## Results table: band gap, ionisation energy and electron affinity of films with (100) faces

For 9 films with (100) faces, the band gap, ionisation energy and electron affinity were calculated in Quantum ESPRESSO at the PBE level and are listed below.

| crystal | crystal structure | film | band gap (eV) | ionisation energy (eV) | electron affinity (eV) |
|---|---|---|---|---|---|
| KLaPdO3(100) | C2/m | 19.6 Å | 0.3 | 2.9 | 2.60 |
| CuBiSeO(100) | P4/nmm | 7.9 Å | 0.5 | 4.2 | 3.78 |
| Mg5Te2S3(100) | I-4m2 | 4.3 Å | 1.8 | 4.9 | 3.06 |
| YTeF(100) | P4/nmm | 8.1 Å | 1.3 | 4.9 | 3.58 |
| Al2GaAs2N(100) | Imm2 | 7.6 Å | 1.3 | 5.2 | 3.87 |
| Ga4InP5(100) | Imm2 | 5.9 Å | 0.6 | 5.4 | 4.78 |
| MgZnO2(100) | Pmn2_1 | 6.6 Å | 2.2 | 5.8 | 3.56 |
| GaAlN2(100) | – | 10 Å, Al at the surface | 2.3 | 5.9 | 3.53 |
| LaAlO3(100) | I4/mcm | 10.8 Å | 3.8 | 6.1 | 2.36 |

Ionisation energy ranges from 2.9 eV for KLaPdO3(100) up to 6.1 eV for LaAlO3(100). Band gap and ionisation energy tend to rise together here, with some exceptions.

One exception: Mg5Te2S3(100) has the larger band gap (1.8 eV against 0.6 eV for Ga4InP5(100)), yet its ionisation energy (4.9 eV) is lower than that of Ga4InP5(100) (5.4 eV). Mean ionisation energy: 5.7 eV for the 3 crystals that contain aluminium, 4.7 eV for all others.